## Band gap and mean nearest-neighbour distance of films that contain arsenic

Here we have 8 films that contain arsenic, and the table gives their band gap and mean nearest-neighbour distance as we calculate them with PBEsol in GPAW 26.7.0.

\begin{tabular}{lrrrr}
\hline
crystal & crystal structure & film & band gap (eV) & mean nearest-neighbour distance (Å) \\
\hline
Mn2As(100) & P4/nmm & 5.3 Å & 0.00 & 2.41 \\
KSnAs(10-10) & P6\_3mc & 14.2 Å & 0.00 & 2.87 \\
YAs(001) & rock salt & 5.8 Å & 0.00 & 2.84 \\
Al2InSbAs2(100) & Imm2 & 10.5 Å & 0.50 & 2.51 \\
GaAs(110) & zinc blende & 14.1 Å & 0.70 & 2.45 \\
Al2GaSb2As(100) & Imm2 & 4.2 Å & 1.45 & 2.49 \\
LiMnAs(100) & P4/nmm & 3.8 Å & 0.00 & 2.40 \\
AlGaSbAs(11-20) & P3m1 & 4.2 Å & 1.60 & 2.46 \\
\hline
\end{tabular}

- The mean nearest-neighbour distance runs from 2.40 Å for LiMnAs(100) up to 2.87 Å for KSnAs(10-10).
- If we plot band gap against mean nearest-neighbour distance for these crystals, we get no clear pattern.
- The mean nearest-neighbour distance doesn't separate GaAs(110) from AlGaSbAs(11-20) (2.45 Å against 2.46 Å), but the band gap does: 0.70 eV against 1.60 eV.